Table of computed minimum direct gap, electron affinity and ionisation energy for films that contain oxygen

This table collects the calculated minimum direct gap, electron affinity and ionisation energy of 8 films that contain oxygen. VASP serves for all calculations, which use SCAN+rVV10. We relax all crystal structures with HSE06 before these calculations.

```
crystal           crystal structure    film  minimum direct gap (eV)  electron affinity (eV)  ionisation energy (eV)
ZnGeO3(001)                    Pnma  10.0 Å                     2.05                   5.457                    7.35
GeO2(101)                  P4_12_12   8.2 Å                     3.97                   5.029                    8.94
LaBiO4(001)                    C2/c  10.3 Å                     1.25                   4.773                    5.99
Sr2ScBiO6(11-20)                R-3  11.6 Å                     1.78                   4.451                    6.23
Bi2SeO6(110)                   Ccce   8.0 Å                     3.00                   3.976                    6.97
TaGaO4(001)                    P2/c   9.9 Å                     3.37                   3.919                    7.29
CaSnO3(11-20)                   R-3  11.0 Å                     2.85                   3.711                    6.56
Ca2PtO4(100)                   Pbam   5.7 Å                     0.61                   3.703                    4.15
```

A larger minimum direct gap mostly goes with a higher ionisation energy in this set. Bi2SeO6(110) and ZnGeO3(001) illustrate a departure: the minimum direct gap is 3.00 eV for Bi2SeO6(110) and 2.05 eV for ZnGeO3(001), but the ionisation energy of Bi2SeO6(110) (6.97 eV) is lower than that of ZnGeO3(001) (7.35 eV). GeO2(101) has the largest minimum direct gap in the table (3.97 eV), and Ca2PtO4(100) has the smallest minimum direct gap (0.61 eV).